Below you find the volume per atom, Young's modulus and minimum optical phonon frequency for 13 crystals that contain cadmium. The numbers are calculated values. We used MACE-MPA-0 in MACE.

\begin{tabular}{lrrr}
\hline
crystal & volume per atom (Å³) & Young's modulus (GPa) & min. optical phonon at Γ (cm⁻¹) \\
\hline
ZnCdHgTe3 (Imm2) & 34.423 & 39.4 & 27.32 \\
ZnCd2HgSe4 (Pm) & 28.670 & 40.5 & 23.30 \\
MgZnCd2Se4 (P222\_1) & 27.678 & 44.1 & 39.89 \\
Mn2ZnCdSe4 (Pm) & 26.524 & 40.4 & 36.71 \\
BeCd3Se2S2 (P3m1) & 24.852 & 48.4 & 32.08 \\
ZnCdSeS (Pmm2) & 24.842 & 52.3 & 57.39 \\
Cd2MoC2 (Imm2) & 18.664 & 56.7 & 27.14 \\
In2Cd3O6 (R3m) & 15.622 & 70.5 & 34.61 \\
Zn2CdSnO4 (Pm) & 14.674 & 35.1 & 57.50 \\
ZnCdCu2O4 (Cm) & 13.090 & 58.7 & 50.03 \\
Ta2ZnCdO7 (Imma) & 12.901 & 209.9 & -105.92 \\
Ga4CdCuO8 (F-43m) & 11.379 & 134.2 & 112.63 \\
VCdN2 (R-3m) & 10.998 & 125.7 & -158.88 \\
\hline
\end{tabular}

In most cases a higher Young's modulus goes with a smaller volume per atom. Compare MgZnCd2Se4 with Zn2CdSnO4. The Young's modulus is 44.1 GPa for MgZnCd2Se4 and 35.1 GPa for Zn2CdSnO4. By the tendency, you would expect the opposite of what we find: the volume per atom of MgZnCd2Se4 is larger, 27.678 Å³ against 14.674 Å³. Among the crystals that contain oxygen, 5 in all, the mean volume per atom is 13.533 Å³. Among the others it is 24.581 Å³. A quick word on the phonon table. Negative entries are not real negative frequencies. They mark imaginary ones, and those show that this form of the structure is not stable. Keep in mind that these calculations do not show whether every crystal here can be made. Some of them exist only on paper.